This table holds the elastic constant C13, volume per atom and bulk modulus that I calculated for 20 crystals that contain rubidium. The calculations were done with MACE-MPA-0 in MACE 0.3.16.

```
crystal,structure,C13 (GPa),volume per atom (Å³),bulk modulus (GPa)
CsRbICl,P4mm,3.54,49.48,7
RbKSn2O3,R-3m,3.89,24.52,21
Rb3K3Bi2,P-6m2,4.43,49.76,10
Rb4AuIrC4,P-3m1,5.99,26.95,36
Rb5AuSb2,R-3m,6.73,41.47,16
Rb4CuIrC4,P-3m1,6.99,26.13,36
CsRbI2,R-3m,7.82,55.23,10
RbMg4As2P,P4/mmm,8.07,25.49,24
RbMgScN2,P-4m2,8.53,20.58,47
RbLaBi,I4/mmm,8.73,42.85,19
CsRbH2,R-3m,10.26,29.45,15
RbScZnN2,P-4m2,12.12,19.53,49
RbLiNb2O6,R3,16.80,16.96,43
RbBiSe2,R-3m,18.66,33.09,30
RbLiSO4,P6_3,21.47,15.80,35
RbSn2As3O12,R-3,35.78,15.46,48
Rb2KTa2NbO9,P3m1,35.91,13.73,99
RbHf2InO6,P4/mmm,45.96,15.37,126
RbLaAu4O8,I-4,67.46,15.12,88
RbLaSi2O6,P4/mmm,160.49,10.53,198
```

The highest bulk modulus in the table belongs to RbLaSi2O6 (198 GPa), the lowest to CsRbICl (7 GPa). As a rule, the volume per atom is smaller where the bulk modulus is higher, though not in every case. Rb4AuIrC4 and RbKSn2O3 are an exception. Rb4AuIrC4 has the higher bulk modulus (36 GPa against 21 GPa). Yet its volume per atom is larger, at 26.95 Å³ against 24.52 Å³. The mean bulk modulus is 102 GPa for the 3 crystals that contain lanthanum and 38 GPa for those that do not.